Calculated values of change in volume per atom, distance to the site's neighbours and substitution energy for 12 point defects in crystals that contain indium follow. Method: LDA. Program: unnamed code.

| crystal | crystal structure | defect | change in volume (%) | mean distance to neighbours (Å) | substitution energy (eV) |
|---|---|---|---|---|---|
| Al2InBSb4 | R3m | Si-doped, cell of 32 atoms | 2.28 | 2.73 | -1.41 |
| GaIn3SbP3 | R3m | Sn-doped, cell of 32 atoms | 2.01 | 2.63 | 1.00 |
| In2Au | antifluorite | Hg-doped, cell of 24 atoms | 1.65 | 2.89 | 0.71 |
| InN | wurtzite | Pb-doped, cell of 36 atoms | 1.14 | 2.20 | 1.77 |
| AlGaInAs3 | Cm | Mg-doped, cell of 36 atoms | 0.79 | 2.54 | 0.28 |
| Ga3InSb4 | R3m | Hg-doped, cell of 32 atoms | 0.75 | 2.71 | 0.63 |
| YIn3N4 | Pm-3m | C-doped, cell of 32 atoms | 0.55 | 2.34 | 3.73 |
| InPS4 | I-4 | Ge-doped, cell of 30 atoms | 0.32 | 2.20 | 1.18 |
| InAs | rock salt | Se-doped, cell of 32 atoms | 0.27 | 2.84 | -1.07 |
| GaInSbAs | R3m | Cd-doped, cell of 28 atoms | 0.21 | 2.67 | 0.00 |
| Sc2InN3 | P-3m1 | Ge-doped, +3% biaxial strain in the (0001) plane, cell of 24 atoms | -0.58 | 2.21 | 1.32 |
| GaInAs2 | P3m1 | Zn-doped, cell of 32 atoms | -2.09 | 2.40 | 0.16 |

Where the distance to the site's neighbours is larger, the substitution energy is mostly lower. Hg-doped In2Au is an exception: its distance to the site's neighbours is larger than that of Cd-doped GaInSbAs (2.89 Å against 2.67 Å), yet its substitution energy is higher (0.71 eV against 0.00 eV). C-doped YIn3N4 is also an exception: its distance to the site's neighbours is larger than that of Ge-doped InPS4 (2.34 Å against 2.20 Å), yet its substitution energy, 3.73 eV, is higher than the 1.18 eV of Ge-doped InPS4. All defects are neutral. Their energies are for atoms exchanged with the pure elements.